Listed below are 9 point defects in crystals that contain rhodium with their substitution energy and distance to the site's neighbours, each worked out in the unnamed plane-wave code with r2SCAN+rVV10.

| crystal | crystal structure | defect | substitution energy (eV) | mean distance to neighbours (Å) |
|---|---|---|---|---|
| TaAl5Rh4 | P4/mmm | Ge-doped, cell of 40 atoms | 1.866 | 2.554 |
| Al4RhRu3 | Im-3m | Cu-doped, cell of 32 atoms | 1.278 | 2.607 |
| Al4Ni3Rh | P4/mmm | Co-doped, cell of 32 atoms | 0.377 | 2.456 |
| RhMo | R-3m | Pt-doped, −1% biaxial strain in the (0001) plane, cell of 32 atoms | −0.279 | 2.737 |
| CrRh3 | Cu3Au type | Fe-doped, cell of 32 atoms | 0.288 | 2.672 |
| Rh3W | P6_3/mmc | Ta-doped, cell of 24 atoms | −1.466 | 2.720 |
| CaRh2 | cubic Laves | Pt-doped, cell of 24 atoms | −1.075 | 2.669 |
| ThRh2Si2 | I4/mmm | Al-doped, cell of 25 atoms | 0.494 | 2.473 |
| Rh | fcc | Ru-doped, cell of 27 atoms | −0.052 | 2.658 |

The distance to the site's neighbours and the substitution energy mostly pull in opposite directions here: a larger distance to the site's neighbours usually comes with a lower substitution energy. Not every crystal fits, though. Ge-doped TaAl5Rh4 has a larger distance to the site's neighbours than Co-doped Al4Ni3Rh (2.554 Å against 2.456 Å), yet a higher substitution energy (1.866 eV against 0.377 eV).

Each defect is neutral, and its energy assumes that atoms are exchanged with the pure elements.